Calculated Fermi velocity, mean nearest-neighbour distance and formation energy for crystals that contain carbon

We calculated Fermi velocity, mean nearest-neighbour distance and formation energy for 10 crystals that contain carbon with AM05, using Quantum ESPRESSO. The table gives the results.

| crystal | mean Fermi velocity (×10⁵ m/s) | mean nearest-neighbour distance (Å) | formation energy (eV/atom) |
|---|---|---|---|
| ZrNbC2 (R-3m) | 6.41 | 2.2570 | -0.79 |
| TiNbC2 (R-3m) | 6.26 | 2.1768 | -0.80 |
| ZrMoCN (P4/mmm) | 6.04 | 2.2023 | -0.78 |
| ScNbC2 (R-3m) | 5.36 | 2.2346 | -0.67 |
| TaMoCS (P3m1) | 5.25 | 2.2829 | -0.43 |
| NbVC2 (R-3m) | 4.92 | 2.1228 | -0.53 |
| VC (rock salt) | 4.88 | 2.0562 | -0.53 |
| NbMoCN (P3m1) | 3.59 | 2.1863 | -0.51 |
| TaNbC (P3m1) | 3.46 | 2.1756 | -0.61 |
| TaMoAsC (P3m1) | 3.22 | 2.3118 | -0.21 |

In most cases, the formation energy decreases as the Fermi velocity increases. The trend does not hold for TaMoCS and TaNbC. With 5.25 ×10⁵ m/s against 3.46 ×10⁵ m/s, the Fermi velocity of TaMoCS is higher, while its formation energy, -0.43 eV/atom against -0.61 eV/atom, is higher. The mean Fermi velocity is 3.98 ×10⁵ m/s for the 3 crystals that contain tantalum and 5.35 ×10⁵ m/s for the remainder.

Some of these crystals exist only on paper, and calculations of this kind cannot show which of them can be made.